The formation energies shown below were not measured but calculated, with PBE+D3(BJ) in GPAW 26.7.0, for 10 crystals that contain selenium. The mean atomic mass is listed only for comparison, since it can be found from the formula without any calculation.

\begin{tabular}{lrrr}
\hline
crystal & structure & formation energy (eV/atom) & mean atomic mass (u) \\
\hline
Ta2PdSe5 & Cmcm & -0.664 & 107.90 \\
Ga8Te3Se3S2 & Pm & -0.486 & 77.60 \\
Sb4Te5Se & Cm & -0.095 & 120.40 \\
Re2Mo2Se7S & P3m1 & -0.428 & 95.76 \\
In6Te4SeS & Cm & -0.344 & 109.20 \\
Zr3SnSe6S2 & Pm & -1.145 & 77.53 \\
Sn4SeS7 & Pm & -0.529 & 64.85 \\
Sb4Se3S3 & C2/m & -0.304 & 82.01 \\
MgZnSe2 & P3m1 & -0.929 & 61.91 \\
HgPbSeS & P-6m2 & -0.179 & 129.71 \\
\hline
\end{tabular}

The mean atomic mass and the formation energy generally go up together here: where the mean atomic mass is higher, the formation energy is usually higher too. The comparison of Ta2PdSe5 with Ga8Te3Se3S2 goes against the trend. Although Ta2PdSe5 has the higher mean atomic mass of the two, 107.90 u rather than 77.60 u, its formation energy is lower: -0.664 eV/atom against -0.486 eV/atom.